The table that follows gathers 14 crystals of space group Cmmm together with their formation energy, volume per atom and density. The values are not measured but calculated, with LDA as implemented in SIESTA 5.4.2. The column of mean atomic masses stands apart from the others: its values follow from the composition alone.

| crystal | formation energy (eV/atom) | volume per atom (Å³) | density (g/cm³) | mean atomic mass (u) |
|---|---|---|---|---|
| TaW | −0.0815 | 16.1 | 18.801 | 182.4 |
| AgW | 0.6054 | 15.8 | 15.351 | 145.9 |
| NbW | −0.0583 | 16.2 | 14.192 | 138.4 |
| TaSi | −0.3011 | 15.1 | 11.512 | 104.5 |
| HfW3S4O4 | −1.7356 | 14.4 | 8.856 | 76.9 |
| IrWO4 | −1.8264 | 10.7 | 11.399 | 73.3 |
| TiTaSi2 | −0.4624 | 14.6 | 8.104 | 71.2 |
| HfTiSi2 | −0.5744 | 15.2 | 7.695 | 70.6 |
| TiCo2Mo | −0.1860 | 12.2 | 8.917 | 65.4 |
| IrRuO4 | −1.4029 | 10.2 | 9.713 | 59.5 |
| HfSiO4 | −3.4002 | 9.9 | 7.574 | 45.1 |
| NbSb2O7F | −2.0009 | 12.2 | 5.761 | 42.5 |
| Nb2O5 | −3.1008 | 13.5 | 4.655 | 38.0 |
| V4CN3 | −1.3747 | 8.4 | 6.353 | 32.2 |

The largest volume per atom in the table belongs to NbW and the smallest to V4CN3. There is a tendency, though not a strict one, for the mean atomic mass to increase with the volume per atom. A counterexample: HfTiSi2 (volume per atom 15.2 Å³, mean atomic mass 70.6 u) and HfW3S4O4 (volume per atom 14.4 Å³, mean atomic mass 76.9 u). The volume per atom of HfTiSi2 is larger, yet its mean atomic mass is lower. Averaged over the 3 crystals that contain tantalum, the volume per atom is 15.3 Å³. For the remaining crystals the mean is 12.6 Å³.